The table lists the defect formation energy and gap between filled and empty levels of 6 sulfur vacancies in crystals that contain sulfur, calculated with PBEsol in the unnamed code.

```
crystal    crystal structure                                               defect  defect formation energy (eV)  gap between filled and empty levels (eV)
FeS2                    Pnnm                          S vacancy, cell of 23 atoms                           2.4                                     0.000
PbS                rock salt                          S vacancy, cell of 53 atoms                           2.2                                     0.000
Cd2SnS3                P-3m1  S vacancy (next to 3 Cd and 3 Sn), cell of 23 atoms                           2.1                                     0.000
ZnS                   P6_3mc            S vacancy (site 1 of 2), cell of 31 atoms                           2.1                                     1.652
Pb7TeSeS5                R3m            S vacancy (site 2 of 5), cell of 41 atoms                           2.0                                     0.160
Al2H2SO3                   –                   S vacancy, sheet, cell of 31 atoms                           0.4                                     2.992
```

A higher defect formation energy tends to go with a smaller gap between filled and empty levels in this table. The tendency does not hold between the S vacancy in ZnS and the S vacancy in Pb7TeSeS5: the defect formation energy is 2.1 eV for the S vacancy in ZnS and 2.0 eV for the S vacancy in Pb7TeSeS5, but the gap between filled and empty levels is 1.652 eV for the S vacancy in ZnS and 0.160 eV for the S vacancy in Pb7TeSeS5, so the S vacancy in ZnS has the larger gap between filled and empty levels. The defect formation energy ranges from 0.4 eV for the S vacancy in Al2H2SO3 to 2.4 eV for the S vacancy in FeS2. Defect energies here are for neutral defects, with the pure elements as the reference for added or removed atoms.